The table lists volume per atom and net spin moment per atom outside the frozen 4f shells for 12 crystals of space group Immm, calculated with PBE in VASP. The mean atomic mass is not calculated but follows from the formula.

```
crystal,volume per atom (Å³),mean atomic mass (u),"net moment per atom, without frozen 4f (μB)"
Er3Ni6As2P4,14.6,75,0.000
Tm6Co2Sn,24.0,139,0.000
SrTb2Fe6As6,16.4,79,0.000
Tm3Fe4Si4,15.9,77,0.000
Tb2TmAl8Co3,17.7,63,0.006
Er3MnC4,13.3,76,0.236
ErGa6Fe6,14.2,71,0.838
DyV2Fe10,12.9,63,1.279
TbV2Fe10,12.9,63,1.282
NdFe10W2,13.6,82,1.418
HoFe10Si2,12.6,60,1.548
NdFe10Si2,12.9,58,1.562
```

Mean net spin moment per atom outside the frozen 4f shells: 0.991 μB for the 8 crystals that contain iron, 0.060 μB for the rest. Crystals with a larger net spin moment per atom outside the frozen 4f shells mostly have a smaller volume per atom. The trend does not hold for Tb2TmAl8Co3 and Er3Ni6As2P4. Tb2TmAl8Co3 has the larger net spin moment per atom outside the frozen 4f shells, 0.006 μB against 0.000 μB, but its volume per atom is larger, 17.7 Å³ against 14.6 Å³. The tendency fails for NdFe10W2 and DyV2Fe10 too: although the net spin moment per atom outside the frozen 4f shells of NdFe10W2 (1.418 μB) is larger than that of DyV2Fe10 (1.279 μB), its volume per atom (13.6 Å³) is larger than that of DyV2Fe10 (12.9 Å³).

With PBE, volumes usually come out a little above measured ones and densities a little below.